The table below lists bulk modulus, mean nearest-neighbour distance, formation energy and shear modulus for 11 crystals that contain strontium, calculated with r2SCAN in VASP 6.6.1.

```
crystal     structure  bulk modulus (GPa)  mean nearest-neighbour distance (Å)  formation energy (eV/atom)  shear modulus (GPa)
SrNi2O6         P-31m               113.7                                 1.91                     -1.1886                38.26
SrSi2          P4_132                63.5                                 2.68                     -0.4229                35.14
Sr2CuO3          Immm               107.9                                 2.14                     -2.3400                60.77
Sr2CaAsBr3     P4/mmm                34.0                                 3.05                     -2.1538                21.97
BaSrAgSbO6        I-4               120.0                                 2.14                     -1.9604                45.25
BaSrZr2O6      P4/mmm               165.0                                 2.25                     -3.6249                98.29
SrCd2Bi2        P-3m1                37.2                                 3.07                     -0.4980                15.65
SrCd2P2         P-3m1                59.8                                 2.74                     -0.7385                37.51
SrH2             Pnma                39.6                                 2.47                     -0.6628                26.67
BaSrPb4        P2_1/m                33.2                                 3.20                     -0.5909                16.71
SrSi2        I4_1/amd                57.7                                 2.61                     -0.4102                39.52
```

Of all entries, BaSrZr2O6 shows the highest shear modulus and SrCd2Bi2 the lowest: 98.29 GPa against 15.65 GPa. Crystals with a higher shear modulus mostly have a higher bulk modulus as well. An exception: SrSi2 (I4_1/amd) has a shear modulus of 39.52 GPa against 35.14 GPa for SrSi2 (P4_132), so the higher value, but a bulk modulus of 57.7 GPa against 63.5 GPa, which is lower.